Calculated with PBE+U in Quantum ESPRESSO, the minimum direct gaps of 8 crystals of three elements are collected in the table below. Before these calculations, all structures had been relaxed with PBEsol. The mean atomic mass comes from the chemical formula, not from the calculations.

| crystal | mean atomic mass (u) | minimum direct gap (eV) |
|---|---|---|
| CdTiO3 (R-3) | 42 | 3.311 |
| CdTiO3 (Imma) | 42 | 2.332 |
| CdTiO3 (R3c) | 42 | 2.658 |
| TaVO5 (I4mm) | 45 | 0.244 |
| Cu4NF (P-43m) | 48 | 0.220 |
| MgHfO3 (R3c) | 50 | 5.410 |
| TaNbO5 (I4mm) | 51 | 1.368 |
| HfCdO3 (R3c) | 68 | 2.523 |

Of all entries, MgHfO3 reaches the largest minimum direct gap (5.410 eV) and Cu4NF the smallest (0.220 eV). The mean atomic mass does not follow the minimum direct gap in any clear way here.